For 14 crystals that contain palladium, the volume per atom, Young's modulus and bulk modulus were calculated with PET-MAD-S 1.6 using UPET. The results are collected in the following table.

```
crystal	volume per atom (Å³)	Young's modulus (GPa)	bulk modulus (GPa)
PdPtSi (Amm2)	14.40	111	186
InAu8Pd4Bi3 (I4/mmm)	19.02	29	116
CuPdSn8 (C222)	24.14	41	54
Cu2AuPdSn4 (P2/m)	20.19	68	83
MgPdPt2N3F3 (Pm)	13.08	85	90
CuPdSn2 (R3)	19.53	66	90
Pd2Pt4Ge3 (Amm2)	15.44	56	155
Mg2AlPd (F-43m)	16.47	89	80
Pd4Bi4TeSe3 (R3)	23.65	73	77
Rb2Pd3Te4 (Fddd)	32.18	19	16
CuPdSn2 (Pmma)	19.52	59	90
Rb2AgPdF6 (I4/mmm)	16.25	54	62
InPd7 (Fm-3m)	15.39	116	156
PdP2 (Pa-3)	15.79	186	146
```

The crystals Rb2Pd3Te4 and MgPdPt2N3F3 mark the two ends of the range in volume per atom, with 32.18 Å³ and 13.08 Å³, respectively. In general, the bulk modulus is lower where the volume per atom is larger. A counterexample is provided by CuPdSn2 (R3) and Rb2AgPdF6. The former has the larger volume per atom, 19.53 Å³ as opposed to 16.25 Å³, but the higher bulk modulus, 90 GPa as opposed to 62 GPa.